Maximum atomic spin moment and gap between filled and empty levels of point defects in crystals that contain silicon

The table lists the maximum atomic spin moment and gap between filled and empty levels of 14 point defects in crystals that contain silicon. All values were calculated with LDA in VASP 6.6.1. For the structures, an earlier relaxation with r2SCAN was used.

| crystal | crystal structure | defect | max. spin moment of an atom (μB) | gap between filled and empty levels (eV) |
|---|---|---|---|---|
| ZrSiO4 | I4_1/a | In-doped, cell of 60 atoms | 0.063 | 0.000 |
| Si3Ge3N8 | Cc | N vacancy (site 6 of 8), cell of 27 atoms | 0.158 | 0.116 |
| HfSiO4 | I4_1/amd | Zn-doped, cell of 48 atoms | 0.266 | 0.020 |
| Fe4Si3Ge | R3 | Si-on-Fe antisite (next to 6 Fe, 1 Ge and 6 Si), cell of 32 atoms | 0.266 | 0.000 |
| YScSi2O7 | C2 | Bi-doped, cell of 33 atoms | 0.285 | 0.322 |
| MgSiO3 | Cmcm | 25% Bi | 0.367 | 0.256 |
| SrSiO3 | C2/c | B-doped, cell of 30 atoms | 0.368 | 0.376 |
| ScInSi2O7 | C2 | Sc interstitial, cell of 34 atoms | 0.401 | 0.314 |
| ZnSiO3 | Imm2 | 5.56% N | 0.449 | 0.428 |
| SiO2 | P3_221 | N-doped, cell of 27 atoms | 0.527 | 0.394 |
| SiGeO4 | C222_1 | N-doped, cell of 24 atoms | 0.545 | 0.469 |
| Al2SiO5 | Pnma | Al vacancy (4-fold site), cell of 31 atoms | 0.636 | 0.000 |
| SiC | R3m | V-doped, cell of 70 atoms | 0.854 | 0.000 |
| SiGe | Cm | Mn-doped, cell of 36 atoms | 3.046 | 0.000 |

The crystals that contain oxygen number 10. A mean gap between filled and empty levels of 0.258 eV is found for them, against 0.029 eV for the rest. The gap between filled and empty levels and the maximum atomic spin moment are not related in any clear way here.